Crystals that contain tellurium compared by bulk modulus, shear modulus, density and Debye temperature

Calculations with PET-OMAD-S, run in UPET 0.3.1, provide the bulk modulus, shear modulus, density and Debye temperature of the 8 crystals that contain tellurium in the table below.

| crystal | bulk modulus (GPa) | shear modulus (GPa) | density (g/cm³) | elastic Debye temperature (K) |
|---|---|---|---|---|
| Hg5Te4Se (R3m) | 42 | 11.4 | 7.901 | 125.12 |
| Cd6HgTe6Se (Cm) | 41 | 13.2 | 6.114 | 152.77 |
| Ga2Tl2Te3Se (Cmcm) | 27 | 15.3 | 7.352 | 156.12 |
| NbAg3Te3S (R3m) | 25 | 12.4 | 5.781 | 156.88 |
| Sc3SbTe5Se (Cm) | 26 | 18.4 | 5.637 | 194.48 |
| Zn2Cd2TeSeS2 (P-42_1m) | 57 | 20.9 | 5.250 | 228.60 |
| GeTe (NiAs type) | 49 | 27.0 | 6.356 | 229.97 |
| Mg4Zn2Te3S3 (Cm) | 47 | 15.7 | 3.745 | 231.28 |

Crystals with a higher Debye temperature mostly have a higher shear modulus as well. The tendency does not hold for Mg4Zn2Te3S3 and Zn2Cd2TeSeS2. Although Mg4Zn2Te3S3 has a higher Debye temperature (231.28 K against 228.60 K), its shear modulus is lower than that of Zn2Cd2TeSeS2 (15.7 GPa against 20.9 GPa). These calculations leave open whether every crystal here can be made. Some of them exist only on paper.